### Results for films that contain lead: ionisation energy and band gap

Scope: 16 films that contain lead. Quantities: ionisation energy and band gap. Method: HSE06@PBE, run in GPAW. Structures: relaxed in advance with r2SCAN, not with the method used for these values.

```
crystal            crystal structure    film  ionisation energy (eV)  band gap (eV)
SnPbTeSe(11-20)                  R3m   4.4 Å                     5.0            1.6
MgPbSeS(11-20)                 P-6m2   7.9 Å                     5.6            2.3
PbSbAsO6(11-20)                 P312   5.2 Å                     7.9            4.7
Pb2TeSe(110)                    P4mm   9.5 Å                     4.8            1.0
PbSnS2(010)                     Amm2   8.2 Å                     5.6            1.7
Pb7SeS6(110)                    C2/m   8.3 Å                     5.1            1.8
PbS(001)                   rock salt   5.9 Å                     4.9            2.3
Ca2PbO4(010)                    Pbam   4.9 Å                     6.1            3.1
PbF2(010)                       Pnma   7.7 Å                     7.6            5.7
MgPbS2(010)                     Pmmn  17.1 Å                     5.0            2.1
CdPbSe2(10-10)                P6_3mc  11.0 Å                     5.7            2.0
SnPb2Te2Se(11-20)              P-3m1   8.9 Å                     4.8            1.2
MgPb2Te2Se(110)                 I4mm   9.4 Å                     4.8            1.2
HgPbS2(11-20)                    R3m   6.1 Å                     5.9            2.1
Pb4Te3S(100)                    C2/m  21.8 Å                     5.3            1.2
PbSe(001)                  rock salt   9.3 Å                     4.8            1.2
```

Most crystals with a larger band gap also show a higher ionisation energy. One exception is PbS(001) against PbSnS2(010): PbS(001) has the larger band gap (2.3 eV against 1.7 eV), yet its ionisation energy is lower (4.9 eV against 5.6 eV).